Here we turn to 14 crystals that contain tellurium. Their formation energy, minimum direct gap, effective hole mass and mean nearest-neighbour distance, as calculated with PBE in VASP 6.6.1, are listed in the table that follows.

| crystal | structure | formation energy (eV/atom) | minimum direct gap (eV) | hole mass (mₑ) | mean nearest-neighbour distance (Å) |
|---|---|---|---|---|---|
| Cd5TeSe4 | I-4m2 | -0.582 | 0.37 | 0.131 | 2.71 |
| GeSnTeSe | R3m | -0.252 | 0.42 | 0.166 | 2.87 |
| SnPb3Te4 | P4/mmm | -0.379 | 0.43 | 0.091 | 3.25 |
| Zn8Te3SeS4 | P3m1 | -0.596 | 0.46 | 0.254 | 2.43 |
| Mg2Cd3HgTe6 | Cm | -0.543 | 0.78 | 0.206 | 2.84 |
| TeSe5 | C2 | -0.002 | 0.92 | 0.360 | 2.45 |
| CdPb3Te3S | Pmm2 | -0.303 | 0.93 | 0.546 | 2.86 |
| Cd4Pb2TeS5 | P3m1 | -0.481 | 1.08 | 1.165 | 2.67 |
| ZnPb3Te3Se | R3m | -0.325 | 1.09 | 0.545 | 2.89 |
| Mg2Te3C2O3 | C2 | -0.745 | 1.24 | 0.345 | 1.69 |
| Mg3PbTe2Se2 | R3m | -0.850 | 1.29 | 0.358 | 2.89 |
| ScBiTeO2 | I4mm | -1.789 | 1.49 | 0.305 | 2.43 |
| Mg4Te2SeS | R3m | -1.060 | 1.55 | 0.497 | 2.62 |
| Li3NbTe4O12 | P1 | -1.578 | 3.13 | 2.381 | 1.91 |

In the table, TeSe5 has the highest formation energy and ScBiTeO2 the lowest, with values of -0.002 eV/atom and -1.789 eV/atom respectively. We can see a general tendency here: where the formation energy is higher, the minimum direct gap is mostly smaller.

Looking closely, TeSe5 and Cd5TeSe4 do not fit the pattern. The formation energy is -0.002 eV/atom for TeSe5 and -0.582 eV/atom for Cd5TeSe4, while the minimum direct gap is 0.92 eV for TeSe5 and 0.37 eV for Cd5TeSe4, so the minimum direct gap of TeSe5 is larger. For the 3 crystals that contain oxygen, the mean formation energy is -1.371 eV/atom, and for all the others it is -0.488 eV/atom.

We should keep in mind that such calculations say nothing about whether every one of these crystals can be made. Some of them are known only on paper.